Calculations with PW91 in SIESTA gave band gap and elastic constant C12 for 8 crystals that contain tellurium, as tabulated below.

```
crystal     structure  band gap (eV)  C12 (GPa)
TlBiTe2          R-3m            0.5      16.82
HgTe      zinc blende            0.0      38.34
LiBiTe2          R-3m            1.1      18.81
Mg3TeSeS         P3m1            1.5      30.79
NaBiTe2          R-3m            1.1      17.38
MgCdTe2          P3m1            1.3      32.19
MgTe        rock salt            0.4      22.36
KBiTe2           R-3m            1.1      15.92
```

The highest elastic constant C12 in the table belongs to HgTe at 38.34 GPa, the lowest to KBiTe2 at 15.92 GPa. The data show no consistent pattern between elastic constant C12 and band gap.